**Formation energy and mean nearest-neighbour distance for a set of crystals that contain antimony**

In this exercise we work with 10 crystals that contain antimony, whose formation energy and mean nearest-neighbour distance were computed at the PBEsol level in VASP. Only the mean atomic mass was obtained without calculation, simply from the formula.

```
crystal,formation energy (eV/atom),mean nearest-neighbour distance (Å),mean atomic mass (u)
Sc2TiSbO6 (R3),-2.819,2.0256,35.6
GaInSbN (Pmn2_1),-0.103,2.2398,80.1
VMnSbAs (P3m1),-0.152,2.5171,75.6
ZrSb2O (Cmmm),-0.736,2.5648,87.7
AlGaIn6Sb6P2 (Imm2),-0.087,2.6098,98.6
GaIn4BSb6 (Cm),0.105,2.6182,105.9
AlGaInSb3 (Cm),-0.094,2.6796,96.1
In2BSb3 (P-3m1),0.336,2.8683,101.0
YAlInSb3 (I4mm),-0.289,2.8730,99.3
Sn3Sb2 (Pn-3m),0.201,3.0560,119.9
```

At the top of the range stands Sn3Sb2, with a mean nearest-neighbour distance of 3.0560 Å. At the bottom stands Sc2TiSbO6, with 2.0256 Å. If the rows are compared pairwise, the one with the higher mean atomic mass usually also has the larger mean nearest-neighbour distance. Against the tendency, GaIn4BSb6 combines a higher mean atomic mass than YAlInSb3 (105.9 u against 99.3 u) with a mean nearest-neighbour distance that is smaller (2.6182 Å against 2.8730 Å).